A table of crystals of space group P3m1 with band gaps

The band gaps below are computed values. We got them with RPBE+D3 in GPAW 26.7.0, for 7 crystals of space group P3m1. One thing to know: the crystal structures came from an earlier relaxation with PBE. Don't count the mean atomic mass as a result. It comes from the formula alone.

```
crystal     mean atomic mass (u)  band gap (eV)
GaInAsN                    68.37          0.000
Al5InAs3N3                 43.04          0.000
Al5InP3N3                  32.06          0.000
Al2GaSb3                   81.49          0.483
AlIn5P6                    65.58          0.841
AlGaInP3                   50.74          1.144
SiC                        20.05          1.978
```

Average the band gap over the 3 crystals that contain nitrogen. You get 0.000 eV. Over the rest, 1.111 eV. What about the band gap and the mean atomic mass? In this table I don't see a clear link between them. Keep in mind that RPBE+D3 tends to give band gaps below the measured values.